Calculations with PET-OMat-S in UPET were carried out for 12 films with (100) faces. The table gives the resulting mean nearest-neighbour distance and surface energy.

```
crystal,crystal structure,film,mean nearest-neighbour distance (Å),surface energy (J/m²)
TiVO4(100),P-42_1m,9.1 Å,1.840,0.69
AlFe2B2(100),Cmmm,8.7 Å,1.991,2.81
CaCo2P2(100),I4/mmm,5.7 Å,2.306,1.24
VMnP(100),P4/nmm,8.7 Å,2.356,2.10
AlGa4As3P2(100),I-4m2,3.9 Å,2.366,0.51
PtSi(100),Pnma,8.4 Å,2.399,1.32
Ta2AsP(100),Imm2,6.8 Å,2.494,2.30
Ni3Pt2(100),C2/m,3.7 Å,2.516,2.14
V2In(100),I4/mmm,7.9 Å,2.580,1.96
RuSb2(100),Pnnm,15.0 Å,2.613,1.56
PdIr4(100),C2/m,4.0 Å,2.636,2.47
InBi(100),P4/nmm,7.4 Å,3.238,0.31
```

AlFe2B2(100) shows the highest surface energy, 2.81 J/m², whereas InBi(100) shows the lowest, 0.31 J/m². For these crystals, knowing the mean nearest-neighbour distance gives little indication of the surface energy. For VMnP(100) and AlGa4As3P2(100) the mean nearest-neighbour distance is 2.356 Å and 2.366 Å, nearly equal, whereas the surface energy is clearly different, 2.10 J/m² and 0.51 J/m².